Results for crystals of two elements: densities of states near the Fermi level

I've put the densities of states near the Fermi level of 16 crystals of two elements into the table below. The figures come from PBEsol calculations run in FLEUR MaX-R8.1. Unlike the other values, the mean atomic mass does not depend on the calculations, only on the formula.

```
crystal,structure,mean atomic mass (u),DOS within 0.2 eV of the Fermi level (states/eV per atom)
InAu2,P6_3/mmc,170,0.26
CoBi,NiAs type,134,0.84
Ta2N,P-31m,125,0.33
Nb3Au,Pm-3n,119,1.38
WMo3,Pmma,118,0.58
NbAg,WC type,100,0.80
InAs,C2/m,95,0.52
NiSe,NiAs type,69,0.62
Ga2Cu,P4/mmm,68,0.33
CoNi2,C2/m,59,1.19
Si2Sn,Imma,58,0.43
Mn3Co5,Im-3m,57,1.15
TiFe,CsCl type,52,0.28
Al2Mo,CdI2 type,50,0.57
Co2B,I4/mcm,43,1.05
LiO,P4_2/mmc,11,0.41
```

The density of states near the Fermi level does not follow the mean atomic mass in any clear way in this set.